**Maximum atomic spin moments of crystals that contain niobium**

This table holds calculated maximum atomic spin moments for 17 crystals that contain niobium. The method was PBEsol, run in VASP 6.6.1. Before these calculations, each crystal structure had been relaxed with PBE. Unlike the other values, the mean atomic mass is simply worked out from the formula.

| crystal | structure | max. spin moment of an atom (μB) | mean atomic mass (u) |
|---|---|---|---|
| Ta2NbCo8Mo | P3m1 | 1.0 | 85.19 |
| Nb3V3Ga2 | R32 | 0.3 | 71.37 |
| NbFe2 | P6_3/mmc | 1.4 | 68.20 |
| NbMn2 | P6_3/mmc | 0.5 | 67.59 |
| Nb3AlCo8 | R3m | 0.2 | 64.76 |
| Zr2Hf2NbVN6 | P3m1 | 0.1 | 63.94 |
| HfNbCrN3 | I4mm | 2.5 | 60.90 |
| NbMnP | Pnma | 1.1 | 59.61 |
| NbCrP | Pnma | 1.4 | 58.63 |
| TiNbAl2Co4 | R-3m | 0.9 | 53.81 |
| TiNb2CrN4 | P2/m | 2.3 | 42.71 |
| Ti2Nb3CrN6 | Cm | 2.2 | 42.54 |
| NaNbCrS4 | P2/m | 2.5 | 42.30 |
| NbV2WO8 | Pmmm | 1.7 | 42.22 |
| NbVO4 | Pmma | 1.4 | 34.64 |
| TiNbO4 | P-4m2 | 0.5 | 34.13 |
| TiNbO4 | P-42_1m | 0.0 | 34.13 |

These crystals show no clear relation between mean atomic mass and maximum atomic spin moment. A near match in mean atomic mass (34.64 u for NbVO4, 34.13 u for TiNbO4 (P-42_1m)) does not mean a near match in maximum atomic spin moment. Here it is 1.4 μB against 0.0 μB. For the 5 crystals that contain chromium, the maximum atomic spin moment averages 2.2 μB. For all the others it averages 0.8 μB.